Table of defect formation energy and density of states near the Fermi level for point defects in crystals that contain fluorine

PBEsol calculations in VASP gave the defect formation energy and density of states near the Fermi level listed here for 8 point defects in crystals that contain fluorine.

```
crystal    crystal structure                             defect  defect formation energy (eV)  DOS within 0.4 eV of the Fermi level (states/eV per atom)
Y3Si2F                 P-4m2        F vacancy, cell of 23 atoms                           4.7                                                        0.7
TaTeF2                P4/mmm        F vacancy, cell of 31 atoms                           4.5                                                        0.5
V6O7F5                  Amm2   C interstitial, cell of 37 atoms                           3.9                                                        0.5
VTlAgF6                F-43m       Tl vacancy, cell of 35 atoms                           1.0                                                        0.5
TaNbS2F4              P4/mmm  Ta interstitial, cell of 33 atoms                           1.5                                                        0.5
Cu2NF                  P-4m2        N vacancy, cell of 31 atoms                          −1.2                                                        0.4
Rb2AgPdF6             I4/mmm       Rb vacancy, cell of 29 atoms                           3.8                                                        0.2
Ag2F               CdI2 type       Ag vacancy, cell of 26 atoms                           0.7                                                        0.1
```

A tendency showed between density of states near the Fermi level and defect formation energy: the two mostly rose together. Against this tendency, the Tl vacancy in VTlAgF6 had a higher density of states near the Fermi level than the Rb vacancy in Rb2AgPdF6 (0.5 states/eV per atom and 0.2 states/eV per atom) but a lower defect formation energy (1.0 eV and 3.8 eV).

At the top of the range in density of states near the Fermi level stood the F vacancy in Y3Si2F with 0.7 states/eV per atom, and at the bottom the Ag vacancy in Ag2F with 0.1 states/eV per atom. Of the crystals listed, 3 contain silver. Their mean density of states near the Fermi level was 0.3 states/eV per atom, that of the others 0.5 states/eV per atom.